Crystals of space group P-3m1 compared by density of states near the Fermi level and net spin moment per atom

Here we collect calculated density of states near the Fermi level and net spin moment per atom for 7 crystals of space group P-3m1. The calculations used WC and were run in SIESTA.

| crystal | DOS within 0.2 eV of the Fermi level (states/eV per atom) | net moment per atom (μB) |
|---|---|---|
| ZrVN2 | 0.588 | 0.25 |
| Cr4Sn2CN | 0.712 | 0.50 |
| ZrCrN2 | 0.342 | 0.59 |
| Mn4Sn2CN | 0.794 | 0.89 |
| CoNi2 | 1.165 | 1.00 |
| CaMn2Sb2 | 1.114 | 1.72 |
| CaMn2Bi2 | 0.948 | 1.83 |

The density of states near the Fermi level is highest for CoNi2 (1.165 states/eV per atom) and lowest for ZrCrN2 (0.342 states/eV per atom). The net spin moment per atom and the density of states near the Fermi level tend to go together in this table: a larger net spin moment per atom usually comes with a higher density of states near the Fermi level.

Compare CaMn2Bi2 with CoNi2. Although CaMn2Bi2 has the larger net spin moment per atom (1.83 μB versus 1.00 μB), its density of states near the Fermi level of 0.948 states/eV per atom is lower than the 1.165 states/eV per atom of CoNi2. The mean density of states near the Fermi level is 0.609 states/eV per atom for the 4 crystals that contain nitrogen and 1.076 states/eV per atom for all others.